# Crystals with the fluorite structure: calculated volume per atom, Drude plasma energy and product of resistivity and mean free path

The following table reports calculated volume per atom, Drude plasma energy and product of resistivity and mean free path for 15 crystals with the fluorite structure, obtained with r2SCAN in the unnamed plane-wave code. The mean atomic mass is included for reference and is fixed by the formula, independent of the calculations.

<table>
<tr><th>crystal</th><th>volume per atom (Å³)</th><th>Drude plasma energy (eV)</th><th>resistivity × mean free path (×10⁻¹⁶ Ω m²)</th><th>mean atomic mass (u)</th></tr>
<tr><td>AgSn2</td><td>25.43</td><td>8.36</td><td>9.01</td><td>115.10</td></tr>
<tr><td>LiGa2</td><td>17.06</td><td>9.52</td><td>7.24</td><td>48.80</td></tr>
<tr><td>GaIn2</td><td>25.39</td><td>8.62</td><td>8.62</td><td>99.79</td></tr>
<tr><td>AuSn2</td><td>25.32</td><td>7.79</td><td>8.97</td><td>144.80</td></tr>
<tr><td>AlGa2</td><td>19.33</td><td>9.36</td><td>8.00</td><td>55.48</td></tr>
<tr><td>NiSi2</td><td>13.00</td><td>5.39</td><td>13.71</td><td>38.29</td></tr>
<tr><td>LuH2</td><td>10.37</td><td>5.27</td><td>13.94</td><td>59.00</td></tr>
<tr><td>LaI2</td><td>40.32</td><td>2.07</td><td>14.85</td><td>130.90</td></tr>
<tr><td>CaSi2</td><td>24.11</td><td>6.17</td><td>12.91</td><td>32.08</td></tr>
<tr><td>PtSn2</td><td>22.72</td><td>5.89</td><td>14.61</td><td>144.17</td></tr>
<tr><td>ZrCl2</td><td>21.11</td><td>2.48</td><td>10.98</td><td>54.04</td></tr>
<tr><td>TiH2</td><td>7.12</td><td>2.95</td><td>10.85</td><td>16.63</td></tr>
<tr><td>ZnGa2</td><td>17.93</td><td>9.23</td><td>8.09</td><td>68.28</td></tr>
<tr><td>ZnIn2</td><td>23.32</td><td>8.60</td><td>9.37</td><td>98.34</td></tr>
<tr><td>LaN2</td><td>16.57</td><td>5.33</td><td>6.62</td><td>55.64</td></tr>
</table>

With a volume per atom of 40.32 Å³, LaI2 stands at the upper end of the range, while TiH2, at 7.12 Å³, marks the lower end. In general, the volume per atom increases with the mean atomic mass, so that a higher mean atomic mass mostly goes along with a larger volume per atom. This trend is not without exceptions. LuH2 has a higher mean atomic mass than CaSi2 (59.00 u against 32.08 u), yet its volume per atom is smaller (10.37 Å³ against 24.11 Å³).